We ran HSE06 calculations in the unnamed code for 9 crystals that contain zirconium. The table shows the resulting minimum optical phonon frequency, mean nearest-neighbour distance and formation energy.

```
crystal      structure  min. optical phonon at Γ (cm⁻¹)  mean nearest-neighbour distance (Å)  formation energy (eV/atom)
Zr2SiGeO8        I-4m2                           132.32                                 1.76                      -2.964
Zr2N         CdI2 type                           158.66                                 2.27                      -1.306
ZrNbC2           P-3m1                           101.63                                 2.27                      -0.854
Zr3C2N          I4/mmm                           190.01                                 2.31                      -1.341
Zr2GaC        P6_3/mmc                            69.04                                 2.46                      -0.882
Zr4PdPt3Ge4      P-43m                           105.22                                 2.66                      -1.144
ZrGe2             Cmcm                           103.44                                 2.68                      -0.665
ZrTi3Ge2          I4mm                           117.87                                 2.69                      -0.692
ZrGa2             Cmcm                            68.22                                 2.75                      -0.505
```

The minimum optical phonon frequency is highest for Zr3C2N, with 190.01 cm⁻¹, and lowest for ZrGa2, with 68.22 cm⁻¹. Crystals with a higher minimum optical phonon frequency mostly have a lower formation energy. ZrGe2 and Zr2GaC break the trend. With 103.44 cm⁻¹, the minimum optical phonon frequency of ZrGe2 is higher than the 69.04 cm⁻¹ of Zr2GaC. The formation energy of ZrGe2 is higher, though: -0.665 eV/atom against -0.882 eV/atom.